Crystals that contain selenium and their calculated density, formation energy and volume per atom

The density, formation energy and volume per atom of the 17 crystals that contain selenium in the following table are calculated values, obtained with MACE-MPA-0 as implemented in MACE.

```json
[
  {"crystal": "ZnCdSeO (I2_12_12_1)", "density (g/cm³)": 5.82, "formation energy (eV/atom)": -0.9531, "volume per atom (Å³)": 19.464},
  {"crystal": "RuTeSe (Pmn2_1)", "density (g/cm³)": 8.05, "formation energy (eV/atom)": -0.3683, "volume per atom (Å³)": 21.144},
  {"crystal": "AlH3Se3 (P2_12_12_1)", "density (g/cm³)": 3.63, "formation energy (eV/atom)": -0.2548, "volume per atom (Å³)": 17.428},
  {"crystal": "Ti2SnPbSe6 (P4/mmm)", "density (g/cm³)": 6.09, "formation energy (eV/atom)": -0.5691, "volume per atom (Å³)": 24.425},
  {"crystal": "GaAgSeS (I2_12_12_1)", "density (g/cm³)": 5.00, "formation energy (eV/atom)": -0.4900, "volume per atom (Å³)": 23.948},
  {"crystal": "ScBi3Se2O4 (Amm2)", "density (g/cm³)": 8.06, "formation energy (eV/atom)": -1.5379, "volume per atom (Å³)": 18.416},
  {"crystal": "Pb5Se4S (I4/mmm)", "density (g/cm³)": 7.75, "formation energy (eV/atom)": -0.5671, "volume per atom (Å³)": 29.664},
  {"crystal": "SrHfSe3 (cubic perovskite)", "density (g/cm³)": 5.96, "formation energy (eV/atom)": -1.4509, "volume per atom (Å³)": 28.040},
  {"crystal": "CaSe2 (I4/mmm)", "density (g/cm³)": 3.74, "formation energy (eV/atom)": -1.1620, "volume per atom (Å³)": 29.343},
  {"crystal": "Ba2TaBiSe6 (Fm-3m)", "density (g/cm³)": 5.98, "formation energy (eV/atom)": -1.0220, "volume per atom (Å³)": 31.595},
  {"crystal": "Sn4Pb6Te6Se3S (C2)", "density (g/cm³)": 7.11, "formation energy (eV/atom)": -0.4174, "volume per atom (Å³)": 32.130},
  {"crystal": "Tl3AsSeS2 (Cm)", "density (g/cm³)": 6.55, "formation energy (eV/atom)": -0.3202, "volume per atom (Å³)": 30.092},
  {"crystal": "Zr4SeC2S (P-6m2)", "density (g/cm³)": 6.46, "formation energy (eV/atom)": -1.2901, "volume per atom (Å³)": 16.052},
  {"crystal": "Ga2HgSe4 (I-4)", "density (g/cm³)": 5.67, "formation energy (eV/atom)": -0.5236, "volume per atom (Å³)": 27.421},
  {"crystal": "MgZn2Se3 (Immm)", "density (g/cm³)": 5.48, "formation energy (eV/atom)": -0.6902, "volume per atom (Å³)": 19.798},
  {"crystal": "Pb5Te2Se3 (R-3m)", "density (g/cm³)": 7.87, "formation energy (eV/atom)": -0.5124, "volume per atom (Å³)": 32.237},
  {"crystal": "CuSe (rock salt)", "density (g/cm³)": 6.91, "formation energy (eV/atom)": -0.0643, "volume per atom (Å³)": 17.114}
]
```

No evident connection between the density and the volume per atom emerges from these data. All densities here follow from the relation density = mean atomic mass / volume per atom, where a mass in u and a volume in Å³ give g/cm³ once the ratio is multiplied by 1.6605. Similar densities, 6.09 g/cm³ for Ti2SnPbSe6 and 5.98 g/cm³ for Ba2TaBiSe6, go here with distinctly different volumes per atom, 24.425 Å³ and 31.595 Å³. Among the entries, ScBi3Se2O4 has the highest density at 8.06 g/cm³, while AlH3Se3 has the lowest, at 3.63 g/cm³. For the 3 crystals that contain tellurium, the mean density comes to 7.68 g/cm³, and for the others to 5.94 g/cm³.